### Results for barium vacancies: maximum shift of a host atom and outward shift of the neighbours

We calculated the maximum shift of a host atom and outward shift of the neighbours of 15 barium vacancies with PBEsol, using the unnamed code. The results are collected in the table.

| crystal | crystal structure | defect | max. shift of a host atom (Å) | mean outward shift of neighbours (Å) |
|---|---|---|---|---|
| BaCuAs | P6_3/mmc | Ba vacancy, cell of 23 atoms | 0.055 | −0.021 |
| BaGa6Ag | P4/mmm | Ba vacancy, cell of 31 atoms | 0.057 | −0.039 |
| Ba2ZrTiO6 | Fm-3m | Ba vacancy, cell of 29 atoms | 0.088 | 0.064 |
| BaMnO3 | cubic perovskite | Ba vacancy, cell of 39 atoms | 0.091 | 0.016 |
| Ba2TaAlO6 | Fm-3m | Ba vacancy, cell of 39 atoms | 0.091 | 0.033 |
| Ba2TiSnO6 | Fm-3m | Ba vacancy, cell of 29 atoms | 0.092 | 0.046 |
| BaTiO3 | P4mm | Ba vacancy, cell of 29 atoms | 0.096 | 0.043 |
| BaZrS3 | Pnma | Ba vacancy, cell of 39 atoms | 0.114 | 0.044 |
| BaRuO3 | P6_3/mmc | Ba vacancy (site 2 of 2), cell of 39 atoms | 0.138 | 0.025 |
| BaAl2 | cubic Laves | Ba vacancy, cell of 23 atoms | 0.146 | −0.040 |
| Ba3Ti2TaO9 | Cmmm | Ba vacancy (site 1 of 2), cell of 29 atoms | 0.183 | 0.053 |
| Ba2CaWO6 | I4/m | Ba vacancy, cell of 39 atoms | 0.273 | 0.140 |
| Ba3In2SeO5 | P4/mmm | Ba vacancy (12-fold site), cell of 32 atoms | 0.373 | 0.156 |
| Ba2LaTaO6 | R-3 | Ba vacancy, cell of 39 atoms | 0.375 | 0.373 |
| Ba3Au2 | R-3 | Ba vacancy (4-fold site), cell of 29 atoms | 0.549 | 0.312 |

Crystals with a larger maximum shift of a host atom mostly had a larger outward shift of the neighbours as well, though not in every case. Comparing the Ba vacancy in BaAl2 with the Ba vacancy in Ba2ZrTiO6 gave an exception. The Ba vacancy in BaAl2 had a larger maximum shift of a host atom, 0.146 Å against 0.088 Å, and still an outward shift of the neighbours that was smaller, −0.040 Å against 0.064 Å.